The following 14 crystals that contain niobium were calculated with PBE in the unnamed code. The table gives their volume per atom and density. The mean atomic mass is computed from the formula and is not an output of the calculations.

```
crystal            mean atomic mass (u)  volume per atom (Å³)  density (g/cm³)
K2Nb2O (P-3m1)                     56.0                 26.94             3.45
Y3Nb (Cu3Au type)                  89.9                 27.41             5.45
NbAs (WC type)                     83.9                 17.77             7.84
Nb3As2 (R-3m)                      85.7                 18.51             7.69
NbP2 (I4_1/amd)                    51.6                 16.16             5.30
Nb2PdSe5 (P31m)                    85.9                 36.25             3.93
LiNbO3 (R-3m)                      29.6                 12.38             3.97
NbFe3Sn (Pm-3m)                    75.8                 20.23             6.23
KNb (WC type)                      66.0                 25.63             4.28
NbH3 (P6_3/m)                      24.0                  7.79             5.12
Zr2NbC2 (P6/mmm)                   59.9                 19.97             4.98
Nb2BS (P6_3/mmc)                   57.2                 14.22             6.68
Nb2SnSe (P4/mmm)                   95.9                 37.40             4.26
ScNb2O3 (Cmmm)                     46.5                 14.27             5.41
```

The volume per atom ranges from 7.79 Å³ for NbH3 to 37.40 Å³ for Nb2SnSe. Ranked by volume per atom, the crystals largely follow the same ranking in mean atomic mass, but the match is not exact. One exception is K2Nb2O compared with NbAs. Its volume per atom of 26.94 Å³ exceeds the 17.77 Å³ of NbAs, while its mean atomic mass of 56.0 u is lower than the 83.9 u of NbAs. The comparison of KNb with Nb3As2 gives another exception. Although KNb has a larger volume per atom (25.63 Å³ versus 18.51 Å³), its mean atomic mass is lower: 66.0 u against 85.7 u for Nb3As2. K2Nb2O and Y3Nb have nearly the same volume per atom (26.94 Å³ and 27.41 Å³) but clearly different mean atomic mass (56.0 u and 89.9 u).

Measured volumes are usually slightly smaller than those from PBE. The calculated densities are therefore slightly too low.